Results for films with (100) faces: ionisation energy and mean nearest-neighbour distance

This table collects calculated ionisation energy and mean nearest-neighbour distance for 13 films with (100) faces, obtained with LDA in GPAW.

| crystal | crystal structure | film | ionisation energy (eV) | mean nearest-neighbour distance (Å) |
|---|---|---|---|---|
| GeO2(100) | rutile | 4.4 Å | 8.9 | 1.8183 |
| HfGeO4(100) | Cmmm | 6.5 Å | 8.4 | 1.8741 |
| HfTiO4(100) | I-4m2 | 7.7 Å | 7.1 | 1.8875 |
| MgZnF4(100) | Cmmm | 12.9 Å | 9.2 | 1.9388 |
| ZrO2(100) | P4_2/nmc | 3.6 Å | 6.4 | 1.9554 |
| RbGaF4(100) | I-4m2 | 11.1 Å | 8.7 | 1.9688 |
| KAuCl4(100) | I4/mcm | 3.5 Å | 7.1 | 2.4097 |
| BaCuTeF(100) | P4/nmm | 8.6 Å | 3.5 | 2.5319 |
| TiBrCl(100) | P4/nmm | 6.6 Å | 3.8 | 2.5706 |
| Li2Bi2Se3S(100) | Imm2 | 5.6 Å | 5.1 | 2.5825 |
| ZnHg4Te5(100) | Imm2 | 9.0 Å | 5.1 | 2.6667 |
| Bi2Se3(100) | Pnma | 11.6 Å | 5.4 | 2.7535 |
| ScIn3Te4(100) | I-42m | 4.1 Å | 5.2 | 2.9031 |

The ionisation energy ranges from 3.5 eV for BaCuTeF(100) to 9.2 eV for MgZnF4(100). Crystals with a larger mean nearest-neighbour distance mostly have a lower ionisation energy, though not without exception. The tendency does not hold for Bi2Se3(100) and BaCuTeF(100). With 2.7535 Å against 2.5319 Å, Bi2Se3(100) leads in mean nearest-neighbour distance, while its ionisation energy of 5.4 eV is higher than the 3.5 eV of BaCuTeF(100). MgZnF4(100) and ZrO2(100) have nearly the same mean nearest-neighbour distance, 1.9388 Å and 1.9554 Å, but clearly different ionisation energy: 9.2 eV against 6.4 eV.